Calculated band gaps: crystals that contain sulfur

The table lists band gaps for 13 crystals that contain sulfur, calculated with optB88-vdW in Quantum ESPRESSO. Geometry relaxation was done separately, with r2SCAN+D3(BJ). The column of mean atomic mass follows directly from each formula.

| crystal | structure | band gap (eV) | mean atomic mass (u) |
|---|---|---|---|
| Bi3SbTe4S2 | Cm | 0.4 | 132.32 |
| BiS | P-3m1 | 0.0 | 120.52 |
| WTeS | Pm | 0.0 | 114.50 |
| Bi3SbSe4S2 | Cm | 0.3 | 112.87 |
| HfS2 | CdI2 type | 1.0 | 80.87 |
| SnSeS | P6_3mc | 0.7 | 76.58 |
| ZrWSeS3 | P3m1 | 0.0 | 75.04 |
| MoSeS | R3m | 0.8 | 68.99 |
| ZrSeS | P6_3mc | 0.7 | 67.42 |
| Zr3Se2S4 | P-1 | 0.6 | 62.21 |
| TiSeS | P6_3mc | 0.0 | 52.97 |
| ZrS2 | CdI2 type | 0.9 | 51.78 |
| TiS2 | CdI2 type | 0.0 | 37.33 |

The data show no clear dependence of mean atomic mass on band gap. The series TiS2 0.0 eV, ZrS2 0.9 eV, HfS2 1.0 eV replaces one element by the next below it in its group. The band gap rises at each step.